**Sheets that contain sulfur and their band gap and ionisation energy**

Each row is one of 10 sheets that contain sulfur. The columns give the band gap and ionisation energy. These were calculated in GPAW 26.7.0 with r2SCAN+D3(BJ). Relaxation of the structures was done earlier, with PBE+D3(BJ).

| crystal | form | band gap (eV) | ionisation energy (eV) |
|---|---|---|---|
| GeSnSe2S2 | 2 layers | 0.445 | 6.029 |
| Sb2S3 | 2 layers | 0.642 | 5.672 |
| CaBiS2F | single layer | 0.962 | 5.002 |
| GeSnS4 | single layer | 1.219 | 6.796 |
| In2S3 | single layer | 1.401 | 7.232 |
| SnS2 | single layer | 1.902 | 7.082 |
| InS | parallel, S over S | 1.937 | 6.473 |
| Al2SeS | 2 layers | 2.068 | 6.087 |
| As2S3 | 2 layers | 2.198 | 5.765 |
| GaS | turned 180°, S over Ga | 2.392 | 6.262 |

- The largest value of the ionisation energy is 7.232 eV, for In2S3. The smallest is 5.002 eV, for CaBiS2F.
- In this table, the band gap does not follow the ionisation energy in any clear way.
- For GeSnSe2S2, the ionisation energy is 6.029 eV and the band gap is 0.445 eV. For Al2SeS, they are 6.087 eV and 2.068 eV. So the ionisation energy matches closely, but the band gap clearly differs.